**Elastic constant C33, elastic constant C44 and formation energy of crystals of space group P-6m2**

The table below lists the elastic constant C33, elastic constant C44 and formation energy of 9 crystals of space group P-6m2, all calculated with PET-MAD-S 1.6 in UPET.

| crystal | C33 (GPa) | C44 (GPa) | formation energy (eV/atom) |
|---|---|---|---|
| Zr2WMoN4 | 449.21 | 7.4 | -0.95 |
| Na8Al3InPb4 | 33.47 | 9.8 | -0.08 |
| LaMg2Te3F | 94.59 | 25.5 | -1.92 |
| MgZr4GeC2 | 161.56 | 43.4 | -0.75 |
| Na6PN | 83.01 | 6.3 | -0.08 |
| KBa6Sc | 20.26 | 0.9 | 0.27 |
| ZrHfNb2N4 | 550.49 | 162.8 | -1.65 |
| NbW2CN2 | 609.97 | 178.4 | -0.61 |
| ZnCdSi | 59.77 | 4.9 | 0.30 |

By and large, the higher the formation energy, the lower the elastic constant C33. NbW2CN2 and LaMg2Te3F go against this tendency. NbW2CN2 has the higher formation energy (-0.61 eV/atom against -1.92 eV/atom), yet its elastic constant C33 is higher than that of LaMg2Te3F: 609.97 GPa compared with 94.59 GPa. On average, the formation energy comes to -1.12 eV/atom for the 3 crystals that contain zirconium, and to -0.35 eV/atom for the rest.

Some of these crystals exist only on paper, and calculations of this kind cannot show which of them can be made.